I used UPET with PET-OMat-S to calculate the distance to the site's neighbours and substitution energy of 14 bismuth-doped crystals. The table collects the results.

```
crystal     crystal structure                             defect  mean distance to neighbours (Å)  substitution energy (eV)
Si3GeO8                  P2/m         Bi-doped, cell of 48 atoms                           2.0895                      8.28
WMo3N4                  P-3m1         Bi-doped, cell of 32 atoms                           2.4438                      5.50
TaSi4C5                  P3m1         Bi-doped, cell of 40 atoms                           2.3905                      4.33
Nb2C                CdI2 type         Bi-doped, cell of 27 atoms                           2.5627                      4.26
TaS2                        –  Bi-doped, sheet, cell of 36 atoms                           2.6958                      3.40
MgCdTe2                  P3m1         Bi-doped, cell of 36 atoms                           2.8380                      1.72
HfTeSe                      –  Bi-doped, sheet, cell of 36 atoms                           3.0987                      1.67
Zn6TeSeS4                P3m1         Bi-doped, cell of 48 atoms                           2.6759                      1.58
InP               zinc blende         Bi-doped, cell of 32 atoms                           2.7795                      1.56
SiGe                     P2/m         Bi-doped, cell of 24 atoms                           2.6757                      1.42
PbSe2                  I4/mcm         Bi-doped, cell of 24 atoms                           2.7184                      1.00
Si2Ge5Sn                 P3m1         Bi-doped, cell of 32 atoms                           2.7090                      0.82
NbGeSb                 P4/nmm         Bi-doped, cell of 24 atoms                           3.1138                      0.76
Sn3Pb3Se5S               P3m1         Bi-doped, cell of 48 atoms                           2.9604                      0.39
```

The substitution energy ranges from 0.39 eV for Bi-doped Sn3Pb3Se5S to 8.28 eV for Bi-doped Si3GeO8. Crystals with a higher substitution energy mostly have a smaller distance to the site's neighbours. I note Bi-doped HfTeSe and Bi-doped Si2Ge5Sn as one departure from the rule. The substitution energy of Bi-doped HfTeSe (1.67 eV) is higher than that of Bi-doped Si2Ge5Sn (0.82 eV), and still its distance to the site's neighbours, 3.0987 Å, is larger than 2.7090 Å. The tendency likewise fails for Bi-doped MgCdTe2 and Bi-doped SiGe. With 1.72 eV, Bi-doped MgCdTe2 has the higher substitution energy of the two (Bi-doped SiGe: 1.42 eV), and still its distance to the site's neighbours of 2.8380 Å is larger than the 2.6757 Å of Bi-doped SiGe. The 4 crystals that contain selenium have a mean substitution energy of 1.16 eV, the others one of 3.21 eV.

For the neutral defects listed, the energies are relative to the pure elements, with which atoms are exchanged.